The lattice parameter a, Drude plasma energy and density of states near the Fermi level of 19 crystals of space group P4mm were computed with PBEsol. VASP 6.6.1 was used for all runs, and the table shows the results.

```
crystal	a (Å)	Drude plasma energy (eV)	DOS within 0.2 eV of the Fermi level (states/eV per atom)
CoNiCu2	2.479	5.860	0.711
AlNiRuMo	2.805	4.851	0.732
TiAlCuPt	2.847	4.745	0.739
TiAlNiIr	2.887	4.784	0.823
Al3CoNiIr	2.916	4.654	0.395
Al3NiPtRh	2.932	5.412	0.369
Al3NiCuIr	2.944	4.463	0.233
TiAlCoIr	3.005	2.951	0.590
Ti2CoCu	3.024	3.331	1.047
Al3PtRhRu	3.025	4.314	0.226
IrRuGePb	3.057	4.660	0.586
TaAlCoRu	3.067	3.703	0.571
NiRuSi2	3.103	3.217	0.464
HfFeCoNi	3.120	3.998	0.960
CuRuMo2	3.165	4.072	1.014
Ni2Ir2SiGe	3.536	3.441	0.857
TaV2MoGe2	3.551	3.806	0.753
TiTaV2Ge2	3.551	3.691	0.451
HfTaV2Ge2	3.605	3.596	0.405
```

- The highest Drude plasma energy belongs to CoNiCu2, at 5.860 eV. The lowest belongs to TiAlCoIr, at 2.951 eV.
- The Drude plasma energy and the lattice parameter a tend to move in opposite directions. A higher Drude plasma energy usually comes with a smaller lattice parameter a.
- Compare CuRuMo2 with TiAlCoIr. The Drude plasma energy is 4.072 eV for CuRuMo2 and 2.951 eV for TiAlCoIr. The lattice parameter a is 3.165 Å for CuRuMo2 and 3.005 Å for TiAlCoIr, so it is larger for the crystal with the higher Drude plasma energy.
- The 3 crystals that contain platinum have a mean Drude plasma energy of 4.824 eV. The others have a mean of 4.067 eV.